The elastic constant C33 and Young's modulus of crystals of space group I-42m from calculation

For 14 crystals of space group I-42m, the elastic constant C33 and Young's modulus were computed with MACE 0.3.16 using MACE-MPA-0. The values are collected in the table below.

```json
[
  {"crystal": "KMg2InS4", "C33 (GPa)": 26.5, "Young's modulus (GPa)": 30.8},
  {"crystal": "Cu3BiTe4", "C33 (GPa)": 49.2, "Young's modulus (GPa)": 21.7},
  {"crystal": "Cu3PTe4", "C33 (GPa)": 66.1, "Young's modulus (GPa)": 43.5},
  {"crystal": "Mg2AlAgS4", "C33 (GPa)": 66.6, "Young's modulus (GPa)": 50.0},
  {"crystal": "In4SbAsP2", "C33 (GPa)": 69.9, "Young's modulus (GPa)": 57.0},
  {"crystal": "Mg2ZnHgS4", "C33 (GPa)": 72.1, "Young's modulus (GPa)": 56.2},
  {"crystal": "Al4GeSb2Te", "C33 (GPa)": 74.0, "Young's modulus (GPa)": 62.1},
  {"crystal": "GaTlCu2S4", "C33 (GPa)": 75.0, "Young's modulus (GPa)": 62.7},
  {"crystal": "Mg2ScCuS4", "C33 (GPa)": 76.8, "Young's modulus (GPa)": 45.5},
  {"crystal": "ScGaCu2S4", "C33 (GPa)": 79.3, "Young's modulus (GPa)": 53.7},
  {"crystal": "Ge7Pb", "C33 (GPa)": 83.1, "Young's modulus (GPa)": 73.2},
  {"crystal": "GaCu2BS4", "C33 (GPa)": 127.2, "Young's modulus (GPa)": 92.8},
  {"crystal": "Zr2GeSnO8", "C33 (GPa)": 311.5, "Young's modulus (GPa)": 180.4},
  {"crystal": "Re3P", "C33 (GPa)": 430.3, "Young's modulus (GPa)": 274.3}
]
```

Crystals with a higher Young's modulus tend to have a higher elastic constant C33 as well. The tendency is not without exceptions. Thus In4SbAsP2 has a higher Young's modulus than Mg2ScCuS4 (57.0 GPa against 45.5 GPa), yet its elastic constant C33 is lower: 69.9 GPa compared with 76.8 GPa. In the case of Al4GeSb2Te and ScGaCu2S4, the trend fails as well. With 62.1 GPa, the Young's modulus of Al4GeSb2Te is higher than that of ScGaCu2S4 (53.7 GPa), whereas the elastic constant C33 of Al4GeSb2Te, at 74.0 GPa, is lower than the 79.3 GPa of ScGaCu2S4.